## Minimum optical phonon frequency, maximum zone-centre phonon frequency without LO shift and lattice parameter c across crystals of the WC type

I calculated the minimum optical phonon frequency, maximum zone-centre phonon frequency without LO shift and lattice parameter c for 13 crystals of the WC type with PET-OMAD-S, using UPET 0.3.1, and put the results in the table below.

| crystal | min. optical phonon at Γ (cm⁻¹) | max. phonon at Γ, no LO shift (cm⁻¹) | c (Å) |
|---|---|---|---|
| TaC | 445 | 480 | 2.8601 |
| TiS | 361 | 392 | 3.1841 |
| HfS | 319 | 323 | 3.4086 |
| ZrS | 321 | 330 | 3.4269 |
| WSi | 350 | 436 | 3.5497 |
| HfSe | 223 | 225 | 3.6027 |
| AlCu | 167 | 305 | 4.0357 |
| ZnHg | 77 | 165 | 4.0937 |
| MgPt | 172 | 306 | 4.1613 |
| MgBi | 122 | 207 | 4.4959 |
| CdPt | 86 | 192 | 4.5112 |
| LiMg | 154 | 312 | 4.9926 |
| YNb | 65 | 157 | 5.1616 |

The highest maximum zone-centre phonon frequency without LO shift here belongs to TaC, at 480 cm⁻¹. The lowest maximum zone-centre phonon frequency without LO shift belongs to YNb, at 157 cm⁻¹. Broadly, the crystals with a higher maximum zone-centre phonon frequency without LO shift are the ones with a higher minimum optical phonon frequency, though there are exceptions. LiMg and HfSe go against it. The maximum zone-centre phonon frequency without LO shift of LiMg is higher than that of HfSe (312 cm⁻¹ and 225 cm⁻¹), but the minimum optical phonon frequency of LiMg is lower: 154 cm⁻¹ compared with 223 cm⁻¹. The series TiS 392 cm⁻¹, ZrS 330 cm⁻¹, HfS 323 cm⁻¹ swaps one element for the next one down its group, and each swap lowers the maximum zone-centre phonon frequency without LO shift.